Band gaps for a set of crystals that contain sulfur

Calculations with rSCAN in VASP were carried out for 12 crystals that contain sulfur, and the resulting band gaps are collected in the table. All structures were relaxed with PBE+D3(BJ) before these calculations were carried out. The column with the mean atomic mass is derived from the formula, not from the calculated results.

```json
[
  {"crystal": "AuHg3SO", "structure": "Pmm2", "band gap (eV)": 0.000, "mean atomic mass (u)": 141.13},
  {"crystal": "HfPtSe3S", "structure": "P3m1", "band gap (eV)": 0.151, "mean atomic mass (u)": 107.09},
  {"crystal": "WMoSe3S", "structure": "P3m1", "band gap (eV)": 0.840, "mean atomic mass (u)": 91.46},
  {"crystal": "In4Se3S", "structure": "P3m1", "band gap (eV)": 0.774, "mean atomic mass (u)": 91.03},
  {"crystal": "SnSeS", "structure": "Cc", "band gap (eV)": 1.465, "mean atomic mass (u)": 76.58},
  {"crystal": "Ga4Se3S", "structure": "P3m1", "band gap (eV)": 1.299, "mean atomic mass (u)": 68.48},
  {"crystal": "ZrSeS", "structure": "P3m1", "band gap (eV)": 0.696, "mean atomic mass (u)": 67.42},
  {"crystal": "WMoS2O2", "structure": "P-6m2", "band gap (eV)": 0.000, "mean atomic mass (u)": 62.65},
  {"crystal": "VPtS4", "structure": "P2/m", "band gap (eV)": 0.000, "mean atomic mass (u)": 62.38},
  {"crystal": "TiReMo2S8", "structure": "Imm2", "band gap (eV)": 0.000, "mean atomic mass (u)": 56.87},
  {"crystal": "ZrSnS4", "structure": "P2/m", "band gap (eV)": 0.000, "mean atomic mass (u)": 56.36},
  {"crystal": "Al4Se3S", "structure": "P3m1", "band gap (eV)": 1.526, "mean atomic mass (u)": 47.11}
]
```

A steady decrease in band gap is seen when one element is replaced by the next one down its group: Al4Se3S 1.526 eV, Ga4Se3S 1.299 eV, In4Se3S 0.774 eV. The values of mean atomic mass show no clear dependence on band gap here. When only the 7 crystals that contain selenium are considered, the mean band gap is 0.964 eV. The rest average 0.000 eV.

Calculations of this type do not establish that the crystals can be made, and a number of them exist only on paper.